Band gap and effective hole mass of crystals that contain arsenic

The table lists band gap and effective hole mass for 9 crystals that contain arsenic, all calculated with r2SCAN in VASP. Geometries: taken from a prior relaxation with PBEsol.

| crystal | structure | band gap (eV) | hole mass (mₑ) |
|---|---|---|---|
| AlGa4As3P2 | R3m | 1.37 | 0.20 |
| AlBSbAs | R3m | 0.88 | 0.22 |
| Al2SbAs | P-4m2 | 1.07 | 0.22 |
| AlIn2AsP2 | Cm | 1.45 | 0.23 |
| Ga5AsP4 | R3m | 1.61 | 0.23 |
| Al4GaAs5 | I-4 | 1.81 | 0.24 |
| Al3SbAsP | Imm2 | 1.39 | 0.27 |
| Al5AsP4 | R3m | 1.61 | 0.39 |
| Li3AsO4 | I4/mmm | 1.93 | 1.37 |

The largest effective hole mass in the table is that of Li3AsO4 (1.37 mₑ), the smallest that of AlGa4As3P2 (0.20 mₑ). Most crystals with a larger effective hole mass have a larger band gap too, but the trend is not strict. Compare Al3SbAsP with Ga5AsP4: Al3SbAsP has the larger effective hole mass (0.27 mₑ against 0.23 mₑ) but the smaller band gap (1.39 eV against 1.61 eV).